## Crystals that contain ruthenium and their elastic constant C12 and elastic constant C13

Calculations with SevenNet-0 in SevenNet 0.13.0 provided the elastic constant C12 and elastic constant C13 for the 11 crystals that contain ruthenium in the following table.

| crystal | C12 (GPa) | C13 (GPa) |
|---|---|---|
| TaRhRu2 (P4/mmm) | 233.88 | 249.9 |
| Ti4Ru2CN (P-3m1) | 204.05 | 211.4 |
| MnCo9PtRu (P3m1) | 171.83 | 152.4 |
| Co3Ag5Ru2 (P-6m2) | 156.16 | 66.8 |
| Ni2RuSi6 (P-3m1) | 141.10 | 142.8 |
| Pt2Ru3 (I4/mmm) | 139.76 | 215.6 |
| Ca3Ru2O7 (I4/mmm) | 122.26 | 129.8 |
| Co2Cu4PtRu (P4mm) | 121.40 | 144.8 |
| ScRuBi2O6 (R3) | 91.92 | 61.2 |
| CoRuSn8 (I-4c2) | 63.50 | 50.2 |
| Sr2LiRuO6 (I4/m) | 60.56 | 79.4 |

- Of all entries, TaRhRu2 has the highest elastic constant C12 (233.88 GPa) and Sr2LiRuO6 the lowest (60.56 GPa).
- On the whole, the elastic constant C13 follows the elastic constant C12, with a higher elastic constant C12 usually accompanied by a higher elastic constant C13.
- For Co3Ag5Ru2 and Co2Cu4PtRu, the tendency is reversed. Although Co3Ag5Ru2 has the higher elastic constant C12 (156.16 GPa against 121.40 GPa), its elastic constant C13 of 66.8 GPa is lower than that of Co2Cu4PtRu, 144.8 GPa.